Crystals of three elements: mean nearest-neighbour distance, electronic permittivity and band gap

Below you will find 10 crystals of three elements, together with their mean nearest-neighbour distance, electronic permittivity and band gap. These numbers were calculated using the unnamed plane-wave code and r2SCAN+D3(BJ). The mean atomic mass in the table is not a result of the calculations. It follows directly from the chemical formula.

```json
[
  {"crystal": "HfGeO4 (I4_1/amd)", "mean nearest-neighbour distance (Å)": 1.801, "mean atomic mass (u)": 52.52, "electronic relative permittivity": 3.990, "band gap (eV)": 5.1},
  {"crystal": "LaAlO3 (R-3c)", "mean nearest-neighbour distance (Å)": 2.022, "mean atomic mass (u)": 42.78, "electronic relative permittivity": 4.405, "band gap (eV)": 4.4},
  {"crystal": "Ba2SiO4 (I4/mmm)", "mean nearest-neighbour distance (Å)": 2.065, "mean atomic mass (u)": 52.39, "electronic relative permittivity": 3.965, "band gap (eV)": 3.4},
  {"crystal": "HfGe2N4 (I-42d)", "mean nearest-neighbour distance (Å)": 1.877, "mean atomic mass (u)": 54.25, "electronic relative permittivity": 6.541, "band gap (eV)": 3.2},
  {"crystal": "Al2InN3 (Cmc2_1)", "mean nearest-neighbour distance (Å)": 1.929, "mean atomic mass (u)": 35.13, "electronic relative permittivity": 5.030, "band gap (eV)": 2.8},
  {"crystal": "BaSrTe2 (P4/mmm)", "mean nearest-neighbour distance (Å)": 3.428, "mean atomic mass (u)": 120.04, "electronic relative permittivity": 5.380, "band gap (eV)": 2.0},
  {"crystal": "SiCN2 (Pmn2_1)", "mean nearest-neighbour distance (Å)": 1.534, "mean atomic mass (u)": 17.03, "electronic relative permittivity": 5.123, "band gap (eV)": 2.0},
  {"crystal": "ScInN2 (Pmn2_1)", "mean nearest-neighbour distance (Å)": 2.106, "mean atomic mass (u)": 46.95, "electronic relative permittivity": 6.328, "band gap (eV)": 1.9},
  {"crystal": "AlCuTe2 (I-42d)", "mean nearest-neighbour distance (Å)": 2.581, "mean atomic mass (u)": 86.43, "electronic relative permittivity": 8.555, "band gap (eV)": 1.8},
  {"crystal": "B2AsP (Cm)", "mean nearest-neighbour distance (Å)": 1.980, "mean atomic mass (u)": 31.88, "electronic relative permittivity": 8.936, "band gap (eV)": 1.2}
]
```

Broadly speaking, where the electronic permittivity is higher, the band gap is smaller. Compare HfGe2N4 with SiCN2. Although HfGe2N4 has the higher electronic permittivity of the two (6.541 and 5.123), its band gap of 3.2 eV is larger than the 2.0 eV of SiCN2. The electronic permittivity of HfGeO4 is 3.990, very close to the 3.965 of Ba2SiO4. Their band gap, on the other hand, is quite different, at 5.1 eV and 3.4 eV. The electronic permittivity ranges from 3.965 for Ba2SiO4 up to 8.936 for B2AsP.